### Crystals that contain sulfur and their degree of spin polarisation near the Fermi level, density of states near the Fermi level and net spin moment per atom

We calculated the degree of spin polarisation near the Fermi level, density of states near the Fermi level and net spin moment per atom of 12 crystals that contain sulfur with PBE, using VASP, and the results are listed below. The geometries come from an earlier relaxation with PBEsol. These results say nothing about whether each crystal can be made. A few of them exist only on paper.

| crystal | structure | degree of spin polarisation (%) | DOS within 0.2 eV of the Fermi level (states/eV per atom) | net moment per atom (μB) |
|---|---|---|---|---|
| CoAg2SnS4 | I-42m | 59.29 | 0.349 | 0.37 |
| Ba2VGeS6 | P-3m1 | 98.61 | 0.353 | 0.10 |
| Ba2VCrS6 | P-3m1 | 51.01 | 0.359 | 0.25 |
| Hf2TiS6 | Immm | 55.15 | 0.431 | 0.04 |
| Ba2Co2S2OF2 | I4/mmm | 37.29 | 0.457 | 0.61 |
| Y2Ti2S3O3 | P-4m2 | 11.99 | 0.502 | 0.10 |
| CrCdTeS | P3m1 | 2.92 | 0.554 | 0.88 |
| Sr2IrS2O2 | I4/mmm | 33.09 | 0.568 | 0.12 |
| NbV2MoS6 | R3 | 17.76 | 0.620 | 0.07 |
| FeSbTe2S2 | P-6m2 | 11.90 | 0.637 | 0.23 |
| FeRuCS | Pmn2_1 | 10.44 | 0.667 | 0.17 |
| BaCoS2 | P4/nmm | 9.14 | 0.685 | 0.04 |

Crystals with a higher density of states near the Fermi level tend to have a lower degree of spin polarisation near the Fermi level, though not in every case. Not every pair follows this. For FeSbTe2S2 the density of states near the Fermi level is 0.637 states/eV per atom and the degree of spin polarisation near the Fermi level is 11.90 %. For CrCdTeS they are 0.554 states/eV per atom and 2.92 %. So the higher density of states near the Fermi level here comes with the higher degree of spin polarisation near the Fermi level.